The table below gives the density, band gap and volume per atom of 17 crystals that contain mercury, calculated with r2SCAN in the unnamed code. Of the quantities tabulated, only the mean atomic mass is obtained from the formula rather than calculated.

```
crystal              density (g/cm³)  mean atomic mass (u)  band gap (eV)  volume per atom (Å³)
MgHgO2 (R-3m)                   8.00                  64.2           2.40                13.327
Cu2HgSiSeS3 (Cm)                5.51                  66.4           0.59                19.992
Zn3CdHg2O6 (Cm)                 8.69                  67.1           0.69                12.832
MgHgS2 (P3m1)                   4.93                  72.3           1.16                24.340
ZnHgO2 (P3m1)                   8.68                  74.5           0.00                14.257
CdCo6Hg2Si3 (Cmmm)             10.50                  79.3           0.00                12.534
Na2HgSI (P4/mmm)                4.43                  81.1           0.00                30.435
K2ZnHgAs2 (P-6m2)               4.83                  82.3           0.00                28.324
TiCo2Hg (Heusler)              11.25                  91.6           0.00                13.514
CaHgBr3 (R3c)                   4.83                  96.1           0.00                33.054
Zn2Cd3Hg3Se8 (Cmm2)             6.44                 106.3           0.48                27.425
MgCdHg3Se5 (Imm2)               6.55                 113.3           0.30                28.722
ZnHg3Te2S2 (Cm)                 7.15                 123.3           0.00                28.653
Cd4HgTe4Se (R3m)                6.06                 124.0           0.39                33.966
NaSrHg2 (Heusler)               7.50                 127.9           0.00                28.347
Cd2Hg3Te3Se2 (Cm)               6.92                 136.7           0.00                32.807
ZnHg2Pb3Te6 (P3m1)              6.51                 154.5           0.47                39.392
```

The volume per atom ranges from 12.534 Å³ for CdCo6Hg2Si3 up to 39.392 Å³ for ZnHg2Pb3Te6. There is a general tendency for the mean atomic mass to be higher where the volume per atom is larger, although the pattern is not strict.

CaHgBr3 and NaSrHg2 illustrate an exception: the volume per atom of CaHgBr3 (33.054 Å³) is larger than that of NaSrHg2 (28.347 Å³), but the mean atomic mass of CaHgBr3 (96.1 u) is lower than that of NaSrHg2 (127.9 u). A mean volume per atom of 13.472 Å³ is found for the 3 crystals that contain oxygen, and one of 27.250 Å³ for those that do not.